Computed c-axis Drude plasma energy and bulk modulus for a set of crystals that contain hafnium

Below are 10 crystals that contain hafnium with their c-axis Drude plasma energy and bulk modulus. All values were calculated with PBE using VASP 6.6.1.

\begin{tabular}{lrr}
\hline
crystal & c-axis Drude plasma energy (eV) & bulk modulus (GPa) \\
\hline
HfTa2C3 (I4/mmm) & 7.0 & 296.42 \\
ZrHfN2 (P-6m2) & 6.9 & 254.83 \\
HfNbC2 (P4/mmm) & 6.5 & 270.48 \\
ZrHfCN (P4/mmm) & 6.4 & 245.56 \\
HfTi2N3 (P-3m1) & 6.4 & 261.61 \\
HfTa2C3 (P-3m1) & 5.9 & 294.17 \\
HfH2 (I4/mmm) & 4.0 & 147.84 \\
HfTiC2 (P4/mmm) & 3.5 & 239.22 \\
Hf2TiC3 (I4/mmm) & 3.2 & 238.38 \\
ZrHfGe2 (P4/mmm) & 2.6 & 113.55 \\
\hline
\end{tabular}

The tendency is clear but not strict: a higher c-axis Drude plasma energy usually means a higher bulk modulus. Compare ZrHfN2 with HfTa2C3 (P-3m1): c-axis Drude plasma energy 6.9 eV against 5.9 eV, bulk modulus 254.83 GPa against 294.17 GPa. The c-axis Drude plasma energy of ZrHfN2 is higher, yet its bulk modulus is lower. For the 6 crystals that contain carbon, the mean bulk modulus is 264.04 GPa, against 194.46 GPa for the others. The highest bulk modulus in the table belongs to HfTa2C3 (I4/mmm) (296.42 GPa), the lowest to ZrHfGe2 (113.55 GPa).